# The ionisation energy, band gap and electron affinity of films that contain titanium from calculation

Below are the ionisation energy, band gap and electron affinity of 12 films that contain titanium. They were calculated, not measured. The method was HSEsol, and the program was VASP. Each crystal structure was first relaxed with PBEsol. The present values were calculated afterwards.

| crystal | crystal structure | film | ionisation energy (eV) | band gap (eV) | electron affinity (eV) |
|---|---|---|---|---|---|
| ZrTiO4(100) | I-4m2 | 7.8 Å | 7.891 | 4.570 | 3.32 |
| Ti4SeO7(100) | – | 12 Å, Se at the surface | 7.175 | 2.214 | 4.96 |
| MgHfTiO5(100) | C2/m | 10.0 Å | 8.457 | 4.170 | 4.29 |
| TiSiN2O(010) | Cc | 8.7 Å | 5.980 | 3.009 | 2.97 |
| TiSiC2(11-20) | P3m1 | 6.5 Å | 4.720 | 1.651 | 3.07 |
| HfTiO4(010) | P2_1/m | 7.7 Å | 8.590 | 5.441 | 3.15 |
| TiGeO4(100) | Pmn2_1 | 7.3 Å | 7.313 | 3.329 | 3.98 |
| HfTiSe4(010) | Pc | 19.4 Å | 6.166 | 0.841 | 5.33 |
| TiO2(10-11) | P6_222 | 3.9 Å | 8.581 | 4.239 | 4.34 |
| TiSiO4(010) | Cmmm | 9.5 Å | 8.466 | 1.940 | 6.53 |
| TiGe2O6(001) | C2 | 17.3 Å | 9.636 | 5.405 | 4.23 |
| Sr2TiO4(001) | I4/mmm | 12.5 Å | 5.132 | 3.514 | 1.62 |

In most pairs of crystals, the one with the higher ionisation energy also has the larger band gap. An exception appears with TiSiO4(010) and Sr2TiO4(001). With 8.466 eV, TiSiO4(010) has the higher ionisation energy, while Sr2TiO4(001) has 5.132 eV. The band gap of TiSiO4(010), 1.940 eV, is smaller than the 3.514 eV of Sr2TiO4(001).

Compare HfTiO4(010) with TiSiO4(010). Their ionisation energies nearly match, 8.590 eV against 8.466 eV. Their band gaps, 5.441 eV and 1.940 eV, are clearly apart. The 3 crystals that contain silicon have a mean band gap of 2.200 eV. The others have a mean of 3.747 eV. The band gap ranges from 0.841 eV for HfTiSe4(010) to 5.441 eV for HfTiO4(010).